Maximum atomic spin moments of crystals that contain chlorine

GPAW was used with PBE to calculate maximum atomic spin moments. The calculations cover 6 crystals that contain chlorine. The table below gives the results. The mean atomic mass is not a calculated result. It follows directly from the chemical formula.

```
crystal      structure  mean atomic mass (u)  max. spin moment of an atom (μB)
Li2MnCl4        I4/mmm                    30                              4.27
Li2CoCl4          Cmmm                    31                              2.46
Na2MoBr3Cl3        R3m                    54                              1.63
CrCuAsCl           R3m                    56                              2.85
Ce2Br3Cl3           Pm                    78                              0.95
Cs2Ni2I3Cl3         Cm                    87                              1.40
```

The maximum atomic spin moment ranges from 0.95 μB for Ce2Br3Cl3 to 4.27 μB for Li2MnCl4. The mean atomic mass and the maximum atomic spin moment mostly move in opposite directions. Where the mean atomic mass is higher, the maximum atomic spin moment is usually smaller. Compare CrCuAsCl with Li2CoCl4. The mean atomic mass is 56 u for CrCuAsCl and 31 u for Li2CoCl4, so it is higher for CrCuAsCl. The maximum atomic spin moment is 2.85 μB for CrCuAsCl and 2.46 μB for Li2CoCl4, which is larger for CrCuAsCl.

Calculations of this kind do not establish that a crystal can be made. Some of the crystals here exist only on paper.